The table that follows reports the maximum zone-centre phonon frequency without LO shift, bulk modulus, minimum optical phonon frequency and Poisson's ratio of 10 crystals that contain gallium, each calculated with PET-MAD-S 1.6 in UPET.

| crystal | structure | max. phonon at Γ, no LO shift (cm⁻¹) | bulk modulus (GPa) | min. optical phonon at Γ (cm⁻¹) | Poisson's ratio |
|---|---|---|---|---|---|
| AlGaIn2Sb4 | R3m | 310.1 | 45.08 | 30.7 | 0.28 |
| Li5GaTeN2 | P4/mmm | 826.5 | 38.28 | 84.5 | 0.24 |
| Al3Ga3AsP5 | Pmm2 | 452.2 | 76.32 | 69.2 | 0.25 |
| GaIn2BiSb2 | Cm | 201.9 | 40.29 | 42.3 | 0.27 |
| GaH2F | P4/mmm | 1716.7 | 73.85 | 131.1 | 0.23 |
| Ga2In2SbAs3 | R3m | 260.0 | 55.07 | 37.8 | 0.28 |
| GaInAs2 | P3m1 | 242.4 | 58.13 | 54.0 | 0.27 |
| GaAg2BS4 | I-4 | 582.8 | 73.44 | 32.4 | 0.38 |
| AlGa3Sb3P | Cm | 402.7 | 54.29 | 50.2 | 0.25 |
| Ga6SbPTe4 | C2/m | 201.4 | 54.99 | 29.3 | 0.27 |

Of all the entries, GaAg2BS4 reaches the highest Poisson's ratio, 0.38, whereas GaH2F shows the lowest, 0.23. Crystals with a higher Poisson's ratio tend to have a lower minimum optical phonon frequency. An exception is Ga2In2SbAs3: its Poisson's ratio is higher than that of Ga6SbPTe4 (0.28 against 0.27), yet its minimum optical phonon frequency is higher (37.8 cm⁻¹ against 29.3 cm⁻¹).